# Point defects in crystals that contain barium and their change in volume per atom and maximum gap near the Fermi level

For 10 point defects in crystals that contain barium, the table gives the change in volume per atom and maximum gap near the Fermi level. The calculations used PBE as implemented in VASP.

| crystal | crystal structure | defect | change in volume (%) | max. gap near the Fermi level (eV) |
|---|---|---|---|---|
| Ba2ZrTiO6 | P4mm | 16.7% N | 2.01 | 1.181 |
| Ba2TaBiO6 | R-3 | Si-doped, cell of 40 atoms | −0.08 | 1.206 |
| BaSrTi2O6 | Cm | 8.33% N | 0.62 | 1.277 |
| BaSrLiReO6 | F-43m | Tc-doped, cell of 40 atoms | −0.44 | 1.444 |
| Ba2ZrSnO6 | P4/mmm | Hf-doped, cell of 40 atoms | −0.33 | 1.932 |
| BaSrZr2O6 | I-42m | 16.7% N | 1.88 | 2.117 |
| Ba2TiSnO6 | Fm-3m | Ga-doped, cell of 40 atoms | −0.93 | 2.701 |
| BaZrO3 | cubic perovskite | Hf-doped, cell of 35 atoms | −0.35 | 3.165 |
| Ba2ZrHfO6 | P4/mmm | In-doped, cell of 40 atoms | 1.05 | 3.303 |
| BaSr2P2O8 | R-3m | Y-doped, cell of 26 atoms | 1.09 | 4.037 |

We find no clear link between the maximum gap near the Fermi level and the change in volume per atom here.